This section records the basal-plane product of resistivity and mean free path, mean nearest-neighbour distance, basal-plane Drude plasma energy and minimum optical phonon frequency calculated for 6 crystals of two elements. All values came from PBEsol calculations carried out in VASP.

```
crystal           basal-plane product of resistivity and mean free path (×10⁻¹⁶ Ω m²)  mean nearest-neighbour distance (Å)  basal-plane Drude plasma energy (eV)  min. optical phonon at Γ (cm⁻¹)
YAu2 (I4/mmm)                                                                   16.40                                 2.97                                 4.851                             79.5
Ti2In (I4/mmm)                                                                   8.95                                 2.85                                 4.173                            121.8
Al2Mo (P4/mmm)                                                                  14.97                                 2.65                                 3.954                            156.5
Ti3Ru2 (I4/mmm)                                                                 10.13                                 2.62                                 4.676                            136.6
AlPt (R-3m)                                                                     13.53                                 2.62                                 6.050                            166.7
TiAs (NiAs type)                                                                16.86                                 2.58                                 3.006                            189.8
```

On the whole, where the minimum optical phonon frequency was higher, the mean nearest-neighbour distance was smaller. One exception was Al2Mo, whose minimum optical phonon frequency of 156.5 cm⁻¹ was higher than the 136.6 cm⁻¹ of Ti3Ru2, while its mean nearest-neighbour distance, 2.65 Å, was larger than that of Ti3Ru2, 2.62 Å. The largest mean nearest-neighbour distance in the table was that of YAu2 (2.97 Å), and the smallest was that of TiAs (2.58 Å).